Below you'll find the interlayer binding energy and electron affinity of 7 sheets that contain selenium. Everything was calculated in Quantum ESPRESSO at the PBE+D3(BJ) level.

<table>
<tr><th>crystal</th><th>form</th><th>binding energy of the two layers (J/m²)</th><th>electron affinity (eV)</th></tr>
<tr><td>Bi2Te2Se</td><td>parallel, Te over Se</td><td>0.44</td><td>4.546</td></tr>
<tr><td>Bi2TeSe2</td><td>turned 180°, Se over Bi</td><td>0.38</td><td>4.732</td></tr>
<tr><td>InSe</td><td>parallel, Se over a hollow</td><td>0.30</td><td>4.605</td></tr>
<tr><td>Bi2Se2S</td><td>parallel, Se over Se</td><td>0.23</td><td>4.985</td></tr>
<tr><td>SnSe2</td><td>turned 180°, Se over Se</td><td>0.20</td><td>5.373</td></tr>
<tr><td>GaSe</td><td>turned 180°, Se over Se</td><td>0.20</td><td>3.962</td></tr>
<tr><td>GaInSeS</td><td>parallel, Se over S</td><td>0.20</td><td>4.656</td></tr>
</table>

Sorting by interlayer binding energy doesn't put electron affinity in any recognisable order here.